## Summary of maximum atomic spin moment and maximum atomic orbital moment across crystals that contain manganese

The table lists maximum atomic spin moment and maximum atomic orbital moment for 9 crystals that contain manganese, calculated with PBEsol+SOC in VASP. The crystal structures had been relaxed with PBEsol before these calculations. The atomic mass column is taken from the formula and was not calculated.

```
crystal   structure  max. spin moment of an atom (μB)  mean atomic mass (u)  max. orbital moment of an atom (μB)
Mn2PdPt        Pmmm                               3.8                   103                                0.067
RbMnP        P4/nmm                               1.7                    57                                0.028
BaMn2Pb2     I4/mmm                               3.6                   132                                0.077
MnCo2Ge     Heusler                               3.0                    61                                0.028
LaMnPO       P4/nmm                               1.3                    60                                0.015
RbMnBi       P4/nmm                               4.0                   116                                0.087
MnFe           R-3m                               0.3                    55                                0.004
RbMnSb       P4/nmm                               3.8                    87                                0.052
MnZn2        P4/mmm                               2.8                    62                                0.013
```

Where the maximum atomic orbital moment is larger, the maximum atomic spin moment is larger in most cases. Not every pair follows this. For BaMn2Pb2 the maximum atomic orbital moment is 0.077 μB, for RbMnSb it is 0.052 μB, yet the maximum atomic spin moment of BaMn2Pb2, at 3.6 μB, is smaller than the 3.8 μB of RbMnSb. The maximum atomic spin moment spans 0.3 μB (MnFe) to 4.0 μB (RbMnBi).